**Calculated basal-plane product of resistivity and mean free path and formation energy for crystals of space group P3m1 that contain copper**

Below are the basal-plane product of resistivity and mean free path and formation energy for 13 crystals of space group P3m1 that contain copper, calculated with PBE as implemented in VASP 6.6.1.

\begin{tabular}{lrr}
\hline
crystal & basal-plane product of resistivity and mean free path (×10⁻¹⁶ Ω m²) & formation energy (eV/atom) \\
\hline
AlNiCu & 9.31 & -0.16 \\
CuAgIrMo & 8.55 & 0.07 \\
Ga3CoCu & 13.31 & -0.22 \\
InCo2Cu & 9.62 & 0.37 \\
CuAgPtIr & 6.90 & 0.15 \\
Ti2AlCu & 14.71 & -0.10 \\
CoCuSnBi & 9.51 & 0.08 \\
CoCu & 7.03 & 0.06 \\
AlCoCu & 11.19 & -0.03 \\
Al3CoCu & 13.22 & -0.40 \\
NiCuSn3 & 9.66 & 0.02 \\
Hf2AlCu & 13.57 & -0.03 \\
CuAgSnBi & 10.31 & 0.05 \\
\hline
\end{tabular}

The basal-plane product of resistivity and mean free path spans from 6.90 ×10⁻¹⁶ Ω m² for CuAgPtIr up to 14.71 ×10⁻¹⁶ Ω m² for Ti2AlCu. As a rough rule in this table, the formation energy is lower for crystals whose basal-plane product of resistivity and mean free path is larger, although not every pair follows it.

This does not hold for InCo2Cu and CoCu: the basal-plane product of resistivity and mean free path of InCo2Cu is larger (9.62 ×10⁻¹⁶ Ω m² compared with 7.03 ×10⁻¹⁶ Ω m²), but its formation energy is higher, 0.37 eV/atom against 0.06 eV/atom. InCo2Cu and NiCuSn3 are close in basal-plane product of resistivity and mean free path (9.62 ×10⁻¹⁶ Ω m² compared with 9.66 ×10⁻¹⁶ Ω m²) while their formation energy values, 0.37 eV/atom and 0.02 eV/atom, are well apart.